Films that contain lithium: surface energy and density of states near the Fermi level

For 9 films that contain lithium, the table gives surface energy and density of states near the Fermi level. Everything in it was computed with PBE in FLEUR MaX-R8.1.

| crystal | crystal structure | film | surface energy (J/m²) | DOS within 0.2 eV of the Fermi level (states/eV per atom) |
|---|---|---|---|---|
| LiMg2(0001) | P6_3/mmc | 22.7 Å | 0.69 | 0.449 |
| LiZn(111) | Fd-3m | 10.7 Å | 0.69 | 0.371 |
| LiAl3(100) | I4/mmm | 12.1 Å | 0.90 | 0.358 |
| Li3Mg2(010) | C2/m | 9.6 Å | 0.58 | 0.488 |
| LiAg(110) | CsCl type | 11.2 Å | 0.60 | 0.310 |
| LiInO(110) | P4/mmm | 10.7 Å | 0.37 | 0.175 |
| LiGa2Ru(110) | Heusler | 10.7 Å | 0.97 | 0.465 |
| LiAl2Ni(110) | Heusler | 8.3 Å | 1.19 | 0.391 |
| Li3In(100) | I4/mmm | 8.4 Å | 0.61 | 0.444 |

Comparing the density of states near the Fermi level with the surface energy across the table, there is no clear pattern. At the top end for surface energy is LiAl2Ni(110) with 1.19 J/m². At the bottom is LiInO(110) with 0.37 J/m².